The table below lists the elastic constant C44, elastic constant C12 and longitudinal speed of sound of 10 crystals that contain magnesium, calculated with SevenNet-0 in SevenNet 0.13.0.

| crystal | C44 (GPa) | C12 (GPa) | longitudinal speed of sound (km/s) |
|---|---|---|---|
| Mg3Bi2 (P-3m1) | 13.8 | 24 | 2.72 |
| Mg6TeSeS4 (P3m1) | 13.9 | 37 | 5.06 |
| Mg4Ta2Se9 (P-3c1) | 10.5 | 38 | 3.57 |
| MgZnSe2 (P4/mmm) | 35.6 | 39 | 4.66 |
| RbMgF3 (cubic perovskite) | 42.7 | 42 | 5.37 |
| Mg3CdN (Pm-3m) | 26.1 | 53 | 4.91 |
| MgAuSn (P6_3mc) | 13.5 | 64 | 2.83 |
| MgZrAl2O6 (P4/mmm) | 86.9 | 116 | 8.78 |
| Mg2Ni3B (R-3m) | 36.2 | 117 | 6.21 |
| MgZnCd2O4 (P4/mmm) | 57.5 | 127 | 5.78 |

As a rule, though with exceptions, a crystal whose elastic constant C44 is higher also has a higher longitudinal speed of sound. Among the crystals that break the pattern are Mg3Bi2 and Mg4Ta2Se9, where a higher elastic constant C44 for Mg3Bi2 (13.8 GPa against 10.5 GPa) goes with a lower longitudinal speed of sound (2.72 km/s against 3.57 km/s). The same pattern is broken again by MgZnSe2 and Mg6TeSeS4. Here MgZnSe2 shows the higher elastic constant C44 (35.6 GPa, while Mg6TeSeS4 has 13.9 GPa), and still the longitudinal speed of sound of MgZnSe2, 4.66 km/s, is lower than the 5.06 km/s of Mg6TeSeS4. The highest longitudinal speed of sound in the set belongs to MgZrAl2O6 (8.78 km/s), and the lowest belongs to Mg3Bi2 (2.72 km/s).